# Band gaps across crystals that contain oxygen

For 10 crystals that contain oxygen, PW91 calculations in GPAW 26.7.0 yield the band gaps shown in the table. We relax all structures with PBEsol before these calculations. We take the mean atomic mass from the formula. It is not a calculation result.

| crystal | mean atomic mass (u) | band gap (eV) |
|---|---|---|
| Cu3AgO2 (R-3m) | 55.1 | 0.744 |
| Na4IrO4 (I4/m) | 38.7 | 0.000 |
| NbRuO4 (Cmmm) | 43.0 | 0.000 |
| Ag2CO3 (C2/m) | 46.0 | 0.335 |
| Ba2SrSn3O9 (Cmmm) | 57.5 | 1.008 |
| TiRuO4 (I4_1md) | 35.5 | 0.000 |
| Ba2ZnWO6 (Fm-3m) | 62.0 | 3.017 |
| Y2TaNbO8 (P1) | 48.3 | 2.768 |
| LiTiO2 (R-3m) | 21.7 | 0.000 |
| TaVO5 (I4mm) | 44.6 | 0.170 |

In general, where the mean atomic mass is higher, the band gap is larger too. One exception is Cu3AgO2 compared with Y2TaNbO8. Its mean atomic mass is higher (55.1 u against 48.3 u), while its band gap is smaller (0.744 eV against 2.768 eV). Band gaps calculated with PW91 usually come out smaller than measured ones.